## Computed maximum zone-centre phonon frequency without LO shift and mean nearest-neighbour distance for a set of crystals of space group P3m1

In this example, 11 crystals of space group P3m1 are compared. Their maximum zone-centre phonon frequency without LO shift and mean nearest-neighbour distance were calculated with MACE-MPA-0, using MACE 0.3.16.

```
crystal     max. phonon at Γ, no LO shift (cm⁻¹)  mean nearest-neighbour distance (Å)
Mg3CdO4                                   579.43                                 2.01
HfTiSnN3                                  553.39                                 2.23
LaNdO3                                    433.40                                 2.42
TaRuCN                                    408.59                                 2.09
Si3Sn5                                    407.74                                 2.61
FeMoAsP                                   311.80                                 2.35
Co3Ni2Ru                                  255.99                                 2.48
CoCuRu                                    225.98                                 2.53
CoIrMo2                                   191.54                                 2.61
Sr3GeSe                                   179.83                                 3.14
Cd5PbTe5Se                                157.05                                 2.86
```

When the crystals are compared in pairs, the one with the higher maximum zone-centre phonon frequency without LO shift usually has the smaller mean nearest-neighbour distance. Not all crystals follow the trend, as Si3Sn5 and Co3Ni2Ru show. The maximum zone-centre phonon frequency without LO shift is higher for Si3Sn5 (407.74 cm⁻¹ versus 255.99 cm⁻¹), but the mean nearest-neighbour distance of Si3Sn5, 2.61 Å, is larger than that of Co3Ni2Ru, 2.48 Å. The maximum zone-centre phonon frequency without LO shift of TaRuCN (408.59 cm⁻¹) is close to that of Si3Sn5 (407.74 cm⁻¹). Their mean nearest-neighbour distance, however, differs clearly, with 2.09 Å for TaRuCN against 2.61 Å for Si3Sn5. Of all crystals in the table, Sr3GeSe has the largest mean nearest-neighbour distance, 3.14 Å, while Mg3CdO4 has the smallest mean nearest-neighbour distance, 2.01 Å.